### Computed minimum direct gap, effective electron mass and volume per atom in crystals that contain carbon

For 7 crystals that contain carbon, the minimum direct gap, effective electron mass and volume per atom were calculated with TPSS, using VASP 6.6.1. The values are collected below.

| crystal | structure | minimum direct gap (eV) | electron mass (mₑ) | volume per atom (Å³) |
|---|---|---|---|---|
| Al4CO4 | Cmc2_1 | 4.116 | 0.38 | 12.58 |
| GeC | wurtzite | 2.987 | 0.33 | 11.88 |
| Rb2PtC2 | P-3m1 | 1.167 | 0.30 | 27.11 |
| In4CO4 | Cmc2_1 | 1.133 | 0.16 | 19.15 |
| SiC | R3m | 3.204 | 0.34 | 10.39 |
| K2PtC2 | P-3m1 | 1.019 | 0.27 | 24.58 |
| Ga4CO4 | Cmc2_1 | 2.800 | 0.26 | 13.96 |

The largest effective electron mass in the set belongs to Al4CO4 at 0.38 mₑ, the smallest to In4CO4 at 0.16 mₑ. On the whole, the effective electron mass rises with the minimum direct gap: where the minimum direct gap is larger, the effective electron mass tends to be larger too. One case against the tendency: In4CO4 has a minimum direct gap of 1.133 eV and K2PtC2 one of 1.019 eV, but the effective electron mass of In4CO4 (0.16 mₑ) is smaller than that of K2PtC2 (0.27 mₑ).